What follows is a table of volume per atom, band gap and density for 11 crystals of space group P4_2/mnm, computed with PBE in VASP. The mean atomic mass is not a result of the calculations. It follows directly from the formula.

```
crystal	volume per atom (Å³)	band gap (eV)	density (g/cm³)	mean atomic mass (u)
Be	8.01	0.0	1.87	9
AlP	21.89	1.8	2.20	29
Mg2O	14.21	0.0	2.52	22
P	18.05	0.0	2.85	31
SiC	10.95	2.2	3.04	20
AlN	11.06	3.8	3.08	20
BN	6.23	4.8	3.31	12
ZrS2	23.45	0.5	3.67	52
CdTe	38.25	0.7	5.21	120
GaN	12.31	1.7	5.65	42
Be2Tl	18.31	0.0	6.72	74
```

Be2Tl has the highest density in the table, at 6.72 g/cm³. The lowest density belongs to Be, at 1.87 g/cm³. On the whole, the density goes up with the mean atomic mass: where the mean atomic mass is higher, the density is mostly higher too. Compare AlP with BN: the mean atomic mass is 29 u for AlP and 12 u for BN, so AlP has the higher mean atomic mass. Even so, its density of 2.20 g/cm³ is lower than the 3.31 g/cm³ of BN. The reason AlP ends up less dense than BN, despite heavier atoms, is the room each atom occupies. In AlP it is 21.89 Å³ per atom, in BN only 6.23 Å³. Density is simply mean atomic mass over volume per atom, and here the volume wins. Do not expect a simple trend in BN 3.31 g/cm³, AlN 3.08 g/cm³, GaN 5.65 g/cm³: a single element moves down its group, but the density neither rises nor falls throughout.